Results for films with (100) faces that contain selenium: electron affinity, minimum direct gap and ionisation energy

This table lists the electron affinity, minimum direct gap and ionisation energy of 9 films with (100) faces that contain selenium, calculated with HSE06 in VASP. The crystal structures were relaxed with PBE before these calculations.

```
crystal,crystal structure,film,electron affinity (eV),minimum direct gap (eV),ionisation energy (eV)
Cd3TeSeS(100),Imm2,8.9 Å,3.982,1.97,6.0
Sc2GeTe2Se2(100),Imm2,8.5 Å,3.767,1.12,4.9
BiSbSe3(100),Pnma,11.6 Å,4.246,1.60,5.7
Pb5Se4S(100),Immm,8.7 Å,3.447,1.76,5.2
Pb5Te2Se3(100),C2/m,12.9 Å,3.934,1.12,5.0
InCuSe2(100),Pmn2_1,8.3 Å,4.374,1.23,5.6
SnPb4Te4Se(100),Imm2,9.1 Å,3.684,1.23,4.8
Li3PSe4(100),I-42m,6.0 Å,2.980,2.90,5.8
MgHg2Te2Se(100),I-4m2,9.2 Å,4.265,1.55,5.8
```

There is a general tendency here: the minimum direct gap is mostly larger where the ionisation energy is higher. Pb5Te2Se3(100) and SnPb4Te4Se(100) go against the trend. With 5.0 eV against 4.8 eV, Pb5Te2Se3(100) has the higher ionisation energy, yet its minimum direct gap of 1.12 eV is smaller than the 1.23 eV of SnPb4Te4Se(100). MgHg2Te2Se(100) breaks the pattern too when set against Pb5Se4S(100). Its ionisation energy is higher (5.8 eV compared with 5.2 eV), but the minimum direct gap of MgHg2Te2Se(100) (1.55 eV) is smaller than that of Pb5Se4S(100) (1.76 eV).